## Single layers, calculated electron affinity, band gap and ionisation energy

For 7 single layers, unnamed-code calculations at the r2SCAN level give the electron affinity, band gap and ionisation energy shown below. The structures used here were relaxed with PBE+D3(BJ) in advance.

| crystal | electron affinity (eV) | band gap (eV) | ionisation energy (eV) |
|---|---|---|---|
| V2O5 | 7.296 | 1.91 | 9.208 |
| MnS2 | 5.502 | 0.27 | 5.769 |
| Hf2Se3S | 5.054 | 0.88 | 5.934 |
| ZrSe3 | 4.993 | 0.54 | 5.537 |
| TiPtSnSe6 | 4.930 | 0.69 | 5.615 |
| MgTiP2S6 | 4.253 | 0.43 | 4.682 |
| WMoS4 | 4.107 | 1.91 | 6.019 |

Of all entries, V2O5 has the highest ionisation energy (9.208 eV) and MgTiP2S6 the lowest (4.682 eV). As ionisation energy rises, band gap mostly rises too.

Against this tendency, the ionisation energy of MnS2 exceeds that of ZrSe3 (5.769 eV against 5.537 eV), while its band gap is smaller: 0.27 eV against 0.54 eV. Ionisation energy barely separates Hf2Se3S from WMoS4 (5.934 eV, 6.019 eV). Band gap does: 0.88 eV against 1.91 eV.